Below are 8 crystals that contain magnesium with their effective electron mass, mean nearest-neighbour distance and band gap. We computed them with WC, using SIESTA.

\begin{tabular}{lrrrr}
\hline
crystal & structure & electron mass (mₑ) & mean nearest-neighbour distance (Å) & band gap (eV) \\
\hline
Mg5SeS4 & Cm & 0.23 & 2.478 & 2.85 \\
MgZn5O6 & P-3m1 & 0.22 & 2.120 & 1.52 \\
Mg3CdS4 & Cm & 0.22 & 2.476 & 2.59 \\
KMg4AsO3 & P-6m2 & 0.18 & 2.142 & 1.36 \\
MgCd3S4 & Amm2 & 0.15 & 2.498 & 1.55 \\
MgGa2Te2Se2 & C2 & 0.15 & 2.536 & 1.40 \\
KMgZn3AsO3 & Amm2 & 0.08 & 2.090 & 0.60 \\
KMg2Zn2AsO3 & Amm2 & 0.08 & 2.101 & 0.65 \\
\hline
\end{tabular}

The effective electron mass and the band gap mostly go together: a larger effective electron mass usually means a larger band gap. KMg4AsO3 and MgCd3S4 break the trend. With 0.18 mₑ, the effective electron mass of KMg4AsO3 is larger than the 0.15 mₑ of MgCd3S4. The band gap of KMg4AsO3 is smaller, though: 1.36 eV against 1.55 eV. The mean effective electron mass is 0.11 mₑ for the 3 crystals that contain potassium and 0.19 mₑ for the rest.